The table below lists electron affinity and minimum direct gap for 6 films that contain phosphorus, all calculated with RPBE in VASP. All structures were first relaxed with PBEsol.

| crystal | crystal structure | film | electron affinity (eV) | minimum direct gap (eV) |
|---|---|---|---|---|
| Al2AsP(11-20) | R3m | 5.9 Å | 5.0 | 0.3 |
| PtP2(001) | Pa-3 | 5.7 Å | 4.8 | 0.5 |
| Al5As2P3(100) | Imm2 | 7.9 Å | 4.2 | 1.4 |
| GaBP2(11-20) | P3m1 | 3.5 Å | 4.2 | 1.4 |
| Al2InAsP2(11-20) | P3m1 | 4.0 Å | 3.6 | 2.2 |
| AlIn2P2N(11-20) | P3m1 | 3.8 Å | 3.6 | 1.9 |

Crystals with a larger electron affinity tend to have a smaller minimum direct gap. In this set the minimum direct gap is largest for Al2InAsP2(11-20) (2.2 eV) and smallest for Al2AsP(11-20) (0.3 eV).